**Elastic constant C13, mean nearest-neighbour distance and bulk modulus of crystals of four elements**

Below, 8 crystals of four elements with their elastic constant C13, mean nearest-neighbour distance and bulk modulus, each value calculated at the MACE-MPA-0 level in MACE.

```
crystal             C13 (GPa)  mean nearest-neighbour distance (Å)  bulk modulus (GPa)
KLaZnH6 (P3m1)           24.3                               1.9895                  47
ZnBeSn2As4 (I-42m)       51.4                               2.4049                  64
ZrHfPb2O6 (R3m)          78.0                               2.1330                 126
Nb4ZnPbC2 (P-6m2)        91.3                               2.3930                 138
HfZnCu2O4 (P-3m1)       120.9                               1.8871                 142
Fe3Co3PtW (P-4m2)       154.0                               2.5633                 192
HfCrAlN3 (I4mm)         166.7                               2.0417                 237
Ta3Nb3V2N8 (P3m1)       174.4                               2.1828                 322
```

The highest bulk modulus in the table belongs to Ta3Nb3V2N8 (322 GPa), the lowest to KLaZnH6 (47 GPa). Sorting the table by elastic constant C13 gives exactly the same order as sorting by bulk modulus, with no exceptions.